A table of point defects in crystals that contain magnesium with their gap between filled and empty levels and defect formation energy

For 11 point defects in crystals that contain magnesium, the gap between filled and empty levels and defect formation energy were calculated with PBE, using VASP 6.6.1, and are collected in the table that follows.

\begin{tabular}{lrrrr}
\hline
crystal & crystal structure & defect & gap between filled and empty levels (eV) & defect formation energy (eV) \\
\hline
Mg2SiGeO6 & R3 & Ge-on-Si antisite, cell of 40 atoms & 4.33 & 3.0 \\
MgF2 & P4\_2/mnm & H interstitial, cell of 25 atoms & 2.34 & 3.1 \\
MgZnO2 & R3m & O vacancy (next to 3 Mg and 1 Zn), cell of 27 atoms & 1.91 & 5.3 \\
MgZnSiGeO6 & R3 & Ge-on-Mg antisite, cell of 40 atoms & 1.84 & 5.2 \\
MgZn3O4 & Pm-3m & Zn-on-Mg antisite, cell of 32 atoms & 0.96 & 2.9 \\
MgZn4CdO6 & Cm & Cd-on-Zn antisite (site 2 of 4), cell of 36 atoms & 0.74 & 1.0 \\
Mg3SbAs & Pmm2 & As vacancy, cell of 29 atoms & 0.00 & 3.1 \\
MgSb2O6 & P4\_2/mnm & Sb-on-Mg antisite, cell of 36 atoms & 0.00 & 6.1 \\
MgZn3Te4 & P-43m & H interstitial, cell of 33 atoms & 0.00 & 1.7 \\
NaMgAs & P4/nmm & As interstitial, −2.4\% biaxial strain in the (001) plane, cell of 25 atoms & 0.00 & 2.0 \\
Mg2ZnCdO4 & Cm & Zn vacancy (site 1 of 2), cell of 31 atoms & 0.00 & 5.8 \\
\hline
\end{tabular}

The defect formation energy is highest for the Sb-on-Mg antisite in MgSb2O6, which reaches 6.1 eV, and lowest for the Cd-on-Zn antisite in MgZn4CdO6, which has 1.0 eV. For these crystals, knowing the defect formation energy tells us little about the gap between filled and empty levels. Grouping the table, we obtain a mean defect formation energy of 4.2 eV for the 7 crystals that contain oxygen and of 2.5 eV for all others. The defects are taken to be neutral, and their energies refer to atoms exchanged with the pure elements.